# Computed band gap and formation energy, crystals that contain oxygen

The table lists the band gap and formation energy of 14 crystals that contain oxygen, calculated with PBEsol in CP2K 2026.2. Only the mean atomic mass is taken from the formula. The calculations do not supply it.

| crystal | mean atomic mass (u) | band gap (eV) | formation energy (eV/atom) |
|---|---|---|---|
| MgAl3GaCdO8 (R3m) | 29.7 | 2.93 | −2.4986 |
| Mg2SnO4 (I-42d) | 33.0 | 2.00 | −2.0179 |
| Ca2ZrSnO6 (Pm) | 38.6 | 2.58 | −2.6688 |
| Al4SnPbO8 (Pm) | 40.1 | 3.51 | −2.4292 |
| WMoO6 (P2_1) | 47.0 | 1.32 | −2.1490 |
| WGeO5 (Pmc2_1) | 48.1 | 0.00 | −1.7719 |
| ZrHf2SiO8 (I-4m2) | 50.4 | 4.03 | −3.2476 |
| TaAsO4 (Pc) | 53.3 | 2.70 | −2.2316 |
| Ta3NbO10 (Pm) | 56.8 | 2.73 | −2.7920 |
| Ta3SbO10 (Pm) | 58.9 | 1.73 | −2.3555 |
| Ba3Sn2O7 (I4/mmm) | 63.5 | 1.34 | −2.2752 |
| IrWO5 (Amm2) | 65.2 | 0.00 | −1.5368 |
| ZrRuPb2O6 (R3m) | 70.3 | 0.00 | −1.7960 |
| BaBiO3 (cubic perovskite) | 78.9 | 0.00 | −1.8245 |

Crystals with a larger band gap mostly have a lower formation energy. Mg2SnO4 and Ba3Sn2O7 go against it. Although the band gap of Mg2SnO4 (2.00 eV) is larger than that of Ba3Sn2O7 (1.34 eV), its formation energy (−2.0179 eV/atom) is higher than the −2.2752 eV/atom of Ba3Sn2O7. The 3 crystals that contain tungsten have a mean formation energy of −1.8192 eV/atom, the others one of −2.3761 eV/atom.